Band gaps of crystals that contain oxygen

For 9 crystals that contain oxygen, the band gaps were calculated with HSEsol using VASP. The results are given in the table. The calculations used crystal structures that had been relaxed with r2SCAN. The column of mean atomic masses follows from the formulas and requires no calculation of the crystals. It cannot be concluded from these calculations that all of the crystals can be made. Some have not been realized outside computation.

```
crystal             band gap (eV)  mean atomic mass (u)
MgMnO2 (P2_1/m)              3.71                  27.8
ScAl2InO6 (Cm)               4.27                  31.0
ScNbN2O (Cmmm)               2.12                  36.4
MgZn4O5 (I-4m2)              2.68                  36.6
NiO (P4_2/mmc)               2.17                  37.3
YTaNbInO8 (P2)               4.87                  50.5
W3MoO12 (Pmmm)               1.20                  52.5
Ba2ScBiO6 (P4/mmm)           2.03                  62.5
ZrHf3O8 (Amm2)               6.02                  62.9
```

With 6.02 eV, the band gap of ZrHf3O8 is the largest in the set. With 1.20 eV, that of W3MoO12 is the smallest. Sorting the crystals by mean atomic mass does not produce any clear ordering in band gap. With mean atomic mass values of 62.5 u and 62.9 u, Ba2ScBiO6 and ZrHf3O8 are nearly identical in this respect, yet their band gap values, 2.03 eV and 6.02 eV, differ clearly.